# Maximum shift of a host atom and outward shift of the neighbours of cadmium vacancies

Below are 11 cadmium vacancies with their maximum shift of a host atom and outward shift of the neighbours. All values were calculated with MACE-MPA-0+D3(BJ) using MACE.

| crystal | crystal structure | defect | max. shift of a host atom (Å) | mean outward shift of neighbours (Å) |
|---|---|---|---|---|
| CdH2O2 | P-3m1 | Cd vacancy, −1.6% biaxial strain in the (0001) plane, cell of 44 atoms | 1.55 | 0.17 |
| ZnCdTe2 | P3m1 | Cd vacancy, cell of 35 atoms | 0.39 | −0.34 |
| Zn2CdO3 | Cmc2_1 | Cd vacancy, cell of 23 atoms | 0.36 | 0.07 |
| Cd3Se2S | Cm | Cd vacancy (site 6 of 6), cell of 35 atoms | 0.33 | −0.21 |
| Cd2I3Cl | R-3m | Cd vacancy (next to 2 Cl and 4 I), cell of 23 atoms | 0.31 | 0.06 |
| CdTe | zinc blende | Cd vacancy, cell of 31 atoms | 0.30 | −0.30 |
| Cd6SeS5 | P3m1 | Cd vacancy (site 4 of 6), cell of 35 atoms | 0.28 | −0.21 |
| CdSe | zinc blende | Cd vacancy, cell of 31 atoms | 0.28 | −0.28 |
| MgCdS2 | I-42d | Cd vacancy, cell of 31 atoms | 0.17 | −0.13 |
| CsYCdSe3 | Cmcm | Cd vacancy, cell of 35 atoms | 0.15 | −0.04 |
| CdS | rock salt | Cd vacancy, cell of 31 atoms | 0.11 | 0.11 |

The maximum shift of a host atom does not follow the outward shift of the neighbours in any clear way here.